**Density, formation energy and volume per atom in a set of crystals that contain aluminium**

In the following table I have gathered the density, formation energy and volume per atom of 13 crystals that contain aluminium, which were obtained from PET-OMat-S calculations carried out in UPET 0.3.1. The mean atomic mass is included for comparison, and it is obtained from the chemical formula rather than from the calculations. This type of calculation does not reveal whether each of these crystals can be made, and some of them have only been proposed on paper.

```
crystal	structure	density (g/cm³)	formation energy (eV/atom)	volume per atom (Å³)	mean atomic mass (u)
Ga3AlAs4	Cc	4.7	-0.3641	23.7	67.0
AlGa3In2P6	Cm	4.0	-0.3767	22.6	54.3
Al5GaSbP5	Cm	3.0	-0.4844	22.2	40.1
AlCuSn	Ima2	6.4	0.0123	18.1	69.7
AlCoAgSb	Pmn2_1	7.6	0.0266	17.2	78.9
ZnAl	Fd-3m	4.6	0.1486	16.5	46.2
Al2TeN	R-3m	5.2	-0.0537	15.7	48.9
Nb4AlGaC2	P-6m2	6.9	-0.5420	14.8	61.5
Al3In5N8	P1	5.8	-0.4835	13.8	47.9
Al3NiRu2	Cmmm	7.2	-0.7144	13.1	57.0
YAl5N6	P3m1	3.6	-1.3488	11.8	25.7
Sc2Al2InN5	R3m	5.2	-1.1317	10.6	32.9
YAl10InN12	P-1	4.7	-1.0572	9.4	26.7
```

The volume per atom ranges from 9.4 Å³ for YAl10InN12, which has the smallest volume per atom, up to 23.7 Å³ for Ga3AlAs4, which has the largest volume per atom. The formation energy and the volume per atom appear to be linked, since a higher formation energy generally comes with a larger volume per atom in this set. ZnAl does not follow this trend, however: its formation energy is higher than that of Ga3AlAs4 (0.1486 eV/atom against -0.3641 eV/atom), yet its volume per atom, 16.5 Å³, is smaller than the 23.7 Å³ of Ga3AlAs4. Another case that goes against the trend involves Al2TeN and Al5GaSbP5, where the formation energy of Al2TeN (-0.0537 eV/atom) is higher than that of Al5GaSbP5 (-0.4844 eV/atom), while the volume per atom of Al2TeN, at 15.7 Å³, is smaller than that of Al5GaSbP5, at 22.2 Å³. A mean volume per atom of 20.8 Å³ is found for the 4 crystals that contain gallium, against 14.0 Å³ for all the others.